The mean nearest-neighbour distance and surface energy of films that contain gold

This table gathers mean nearest-neighbour distance and surface energy for 10 films that contain gold. All of them came from EAM calculations run in LAMMPS 22 Jul 2025.

| crystal | crystal structure | film | mean nearest-neighbour distance (Å) | surface energy (J/m²) |
|---|---|---|---|---|
| Cu3Au(11-20) | R-3m | 4.0 Å | 2.50 | 1.6 |
| CoCuAuPt(110) | Pmm2 | 8.9 Å | 2.57 | 1.7 |
| CuAu2Pt3(100) | C2/m | 8.6 Å | 2.64 | 1.9 |
| AlAu4(10-11) | R-3m | 5.1 Å | 2.71 | 1.0 |
| AuPd2(001) | Cmcm | 5.9 Å | 2.72 | 1.4 |
| AgAu5(110) | C2/m | 10.9 Å | 2.74 | 1.2 |
| Au2Pd(001) | I4/mmm | 17.8 Å | 2.79 | 1.1 |
| TiAu4(101) | I4/m | 13.5 Å | 2.79 | 1.2 |
| TiAu3(100) | I4/mmm | 6.4 Å | 2.82 | 1.1 |
| Ag2Au(10-11) | CdI2 type | 12.0 Å | 2.82 | 0.9 |

- The highest surface energy belonged to CuAu2Pt3(100) (1.9 J/m²), the lowest to Ag2Au(10-11) (0.9 J/m²).
- Where the mean nearest-neighbour distance was larger, the surface energy was usually lower.
- One exception was TiAu4(101) compared with AlAu4(10-11). Its mean nearest-neighbour distance was larger, at 2.79 Å versus 2.71 Å, but its surface energy, at 1.2 J/m², was higher than the 1.0 J/m² of AlAu4(10-11).
- The comparison of CuAu2Pt3(100) with Cu3Au(11-20) turned up a further case. The mean nearest-neighbour distance of CuAu2Pt3(100) was larger (2.64 Å versus 2.50 Å), and yet the surface energy of CuAu2Pt3(100) was higher (1.9 J/m² versus 1.6 J/m²).
- The 3 crystals that contain copper had a mean surface energy of 1.7 J/m², the rest one of 1.1 J/m².